Maximum gap near the Fermi level and maximum atomic spin moment, point defects in crystals that contain nitrogen

Calculated maximum gap near the Fermi level and maximum atomic spin moment of 9 point defects in crystals that contain nitrogen. Method RPBE, program SIESTA 5.4.2. Structures were relaxed beforehand with PBEsol.

```
crystal	crystal structure	defect	max. gap near the Fermi level (eV)	max. spin moment of an atom (μB)
GaInN2	Pmc2_1	Ga vacancy, cell of 31 atoms	0.433	0.59
ZnN2O6	Pa-3	Ga-doped, cell of 36 atoms	3.270	0.08
Si2GeN4	P2_1/m	O-doped, cell of 28 atoms	1.937	0.41
Si4GeSnN8	P1	Al-doped, cell of 28 atoms	2.725	0.15
Na2LiN3O6	Imm2	O vacancy (site 1 of 2), cell of 23 atoms	1.356	1.31
ScAl5N6	Cm	Si-doped, cell of 36 atoms	1.888	0.37
Al5GaN6	P31m	20% Cd	2.463	0.23
Ga5InN6	R3	Ni-doped, cell of 24 atoms	0.211	1.71
Si3N4	I-43d	Bi-doped, cell of 28 atoms	1.639	0.15
```

Ni-doped Ga5InN6 tops the table in maximum atomic spin moment with 1.71 μB, and Ga-doped ZnN2O6 comes last with 0.08 μB. Maximum gap near the Fermi level tends to fall as maximum atomic spin moment rises in this table. O-doped Si2GeN4 and Bi-doped Si3N4 go against this. O-doped Si2GeN4 has the larger maximum atomic spin moment (0.41 μB against 0.15 μB) but a larger maximum gap near the Fermi level (1.937 eV against 1.639 eV).